**Calculated substitution energy, change in volume per atom and distance to the site's neighbours for point defects in crystals that contain germanium**

The table below lists the substitution energy, change in volume per atom and distance to the site's neighbours of 11 point defects in crystals that contain germanium, calculated with MACE-MPA-0 in MACE.

\begin{tabular}{lrrrrr}
\hline
crystal & crystal structure & defect & substitution energy (eV) & change in volume (\%) & mean distance to neighbours (Å) \\
\hline
Si2GeSn3N8 & Pm & Al-doped, cell of 28 atoms & -2.284 & -4.57 & 1.91 \\
GeSn3O8 & Cmmm & Al-doped, cell of 24 atoms & -2.058 & -3.75 & 1.96 \\
GePb & zinc blende & C-doped, cell of 32 atoms & 2.621 & -3.45 & 2.39 \\
SiGeSnN4 & Pm & In-doped, cell of 28 atoms & 0.949 & -3.10 & 2.11 \\
CdGeP2 & I-42d & Fe-doped, cell of 32 atoms & 0.755 & -2.60 & 2.27 \\
SiGe2Sn & P3m1 & Al-doped, cell of 36 atoms & -0.023 & -1.10 & 2.50 \\
WSiGe & I4mm & Ga-doped, cell of 27 atoms & 0.067 & -0.09 & 2.69 \\
Si7Ge & R3m & Ga-doped, cell of 32 atoms & 0.351 & 0.68 & 2.39 \\
BeCdGe2As4 & I-4 & Bi-doped, cell of 40 atoms & 1.145 & 0.96 & 2.79 \\
Ge2SiN4 & I-42d & O-doped, cell of 28 atoms & -1.933 & 1.18 & 1.94 \\
W2MoSi5Ge & Cm & Pb-doped, cell of 36 atoms & 3.311 & 1.63 & 2.75 \\
\hline
\end{tabular}

Crystals with a higher substitution energy generally had a larger distance to the site's neighbours as well. The trend did not hold for In-doped SiGeSnN4 compared with Al-doped SiGe2Sn. Although In-doped SiGeSnN4 had the higher substitution energy (0.949 eV versus -0.023 eV), its distance to the site's neighbours (2.11 Å) was smaller than that of Al-doped SiGe2Sn (2.50 Å). Bi-doped BeCdGe2As4 came out with the largest distance to the site's neighbours, 2.79 Å. At the other end, Al-doped Si2GeSn3N8 gave 1.91 Å. Defect energies were computed for neutral defects, with atoms exchanged against the pure elements.